This page collects 15 films that contain aluminium together with their mean nearest-neighbour distance and surface energy, which we calculated with PET-MAD-S 1.6+D3(BJ) using UPET.

\begin{tabular}{lrrrr}
\hline
crystal & crystal structure & film & mean nearest-neighbour distance (Å) & surface energy (J/m²) \\
\hline
GaAl3N4(11-20) & P3m1 & 4.7 Å & 1.82 & 2.64 \\
Al4C3(11-20) & R-3m & 6.7 Å & 1.94 & 2.20 \\
Al4RuOs(100) & C2/m & 4.2 Å & 2.57 & 2.07 \\
MgAl2C2(10-11) & P-3m1 & 10.5 Å & 2.07 & 1.84 \\
Sc5AlN6(100) & C2/m & 6.7 Å & 2.14 & 1.67 \\
AlP(10-10) & wurtzite & 6.7 Å & 2.29 & 1.02 \\
AlBN2(11-20) & P3m1 & 5.7 Å & 1.54 & 0.93 \\
Al2Ga2InAs5(010) & Cm & 8.2 Å & 2.45 & 0.85 \\
Al2In2As3P(010) & Cm & 8.2 Å & 2.44 & 0.84 \\
AlGaInAs3(11-20) & P3m1 & 10.4 Å & 2.46 & 0.79 \\
AlSb(110) & zinc blende & 15.4 Å & 2.65 & 0.78 \\
AlInSbAs(11-20) & P3m1 & 8.6 Å & 2.53 & 0.65 \\
AlGa2As3(010) & Cmc2\_1 & 3.5 Å & 2.40 & 0.64 \\
Al2GaIn2Sb5(100) & Imm2 & 4.5 Å & 2.66 & 0.57 \\
BaAl2Te4(100) & I422 & 12.7 Å & 2.76 & 0.30 \\
\hline
\end{tabular}

The largest mean nearest-neighbour distance in the table belongs to BaAl2Te4(100) (2.76 Å), and the smallest to AlBN2(11-20) (1.54 Å). As a rule of thumb for this table, a larger mean nearest-neighbour distance goes along with a lower surface energy, though not in every case. The tendency does not hold for Al4RuOs(100) and AlGa2As3(010). Although the mean nearest-neighbour distance of Al4RuOs(100) is larger (2.57 Å against 2.40 Å), its surface energy is higher than that of AlGa2As3(010) (2.07 J/m² against 0.64 J/m²). MgAl2C2(10-11) and AlBN2(11-20) also go against the tendency. The mean nearest-neighbour distance of MgAl2C2(10-11) is larger at 2.07 Å, compared with 1.54 Å for AlBN2(11-20), but its surface energy is higher, 1.84 J/m² against 0.93 J/m². Al4RuOs(100) and AlInSbAs(11-20) have nearly the same mean nearest-neighbour distance, 2.57 Å and 2.53 Å, yet their surface energy differs clearly, at 2.07 J/m² and 0.65 J/m².